## Films that contain gold compared by density of states near the Fermi level, work function, surface energy and mean nearest-neighbour distance

Calculated with PBEsol in VASP 6.6.1, the density of states near the Fermi level, work function, surface energy and mean nearest-neighbour distance of 9 films that contain gold are collected in the table below.

```
crystal         crystal structure    film  DOS within 0.2 eV of the Fermi level (states/eV per atom)  work function (eV)  surface energy (J/m²)  mean nearest-neighbour distance (Å)
Au4IN(100)                  I-4m2  14.4 Å                                                      0.173               4.382                  0.608                                2.188
AuSe(010)                    C2/m   3.7 Å                                                      0.216               4.395                  0.640                                2.420
Cu5Au2(100)                  C2/m   8.7 Å                                                      0.297               4.838                  1.465                                2.526
Au2SnTe3(100)                Imm2   4.6 Å                                                      0.319               4.798                  0.233                                2.657
CuAu(100)                    Pmmn   4.2 Å                                                      0.349               4.913                  1.502                                2.540
AuSn(110)               CsCl type  14.8 Å                                                      0.444               4.386                  0.500                                2.953
Au3Pd(100)                 I4/mmm   4.1 Å                                                      0.498               5.514                  1.434                                2.765
AuSbTe2(11-20)                R3m   8.3 Å                                                      0.589               4.907                  0.491                                2.731
AuPd3(111)             Cu3Au type   6.8 Å                                                      1.617               5.487                  1.560                                2.762
```

The largest mean nearest-neighbour distance in the table belongs to AuSn(110) (2.953 Å), the smallest to Au4IN(100) (2.188 Å). Crystals with a larger mean nearest-neighbour distance mostly have a higher density of states near the Fermi level as well, though not in every case. Compare AuSn(110) with AuSbTe2(11-20). The mean nearest-neighbour distance of AuSn(110) is larger (2.953 Å against 2.731 Å), yet its density of states near the Fermi level (0.444 states/eV per atom) is lower than that of AuSbTe2(11-20) (0.589 states/eV per atom). Close in mean nearest-neighbour distance (2.765 Å vs. 2.762 Å), Au3Pd(100) and AuPd3(111) still differ clearly in density of states near the Fermi level: 0.498 states/eV per atom against 1.617 states/eV per atom.